The table lists the band gap and ionisation energy of 9 films that contain phosphorus. We calculate all values with PBE+D3 in CP2K. Before these calculations, we relax the crystal structures with PBEsol.

| crystal | crystal structure | film | band gap (eV) | ionisation energy (eV) |
|---|---|---|---|---|
| Al2PN(11-20) | R3m | 5.2 Å | 0.848 | 5.22 |
| GaIn4As2P3(11-20) | R3m | 6.2 Å | 0.504 | 5.10 |
| GaIn4As3P2(11-20) | R3m | 6.3 Å | 0.462 | 5.03 |
| Na3PS4(001) | I-43m | 13.8 Å | 2.425 | 5.85 |
| In3Sb2P(10-10) | – | 12 Å, P at the surface | 0.421 | 4.90 |
| Si6P2N4O3(010) | – | 8 Å, P at the surface | 1.429 | 5.48 |
| Al5As2P3(100) | Imm2 | 7.9 Å | 1.346 | 5.75 |
| Al2AsP(11-20) | R3m | 13.8 Å | 0.909 | 5.41 |
| Al5As4P(11-20) | R3m | 8.0 Å | 1.183 | 5.53 |

Crystals with a larger band gap tend to have a higher ionisation energy as well. Compared with Al5As2P3(100), Si6P2N4O3(010) goes against the trend. It has a larger band gap, 1.429 eV instead of 1.346 eV, and still its ionisation energy of 5.48 eV is lower than the 5.75 eV of Al5As2P3(100).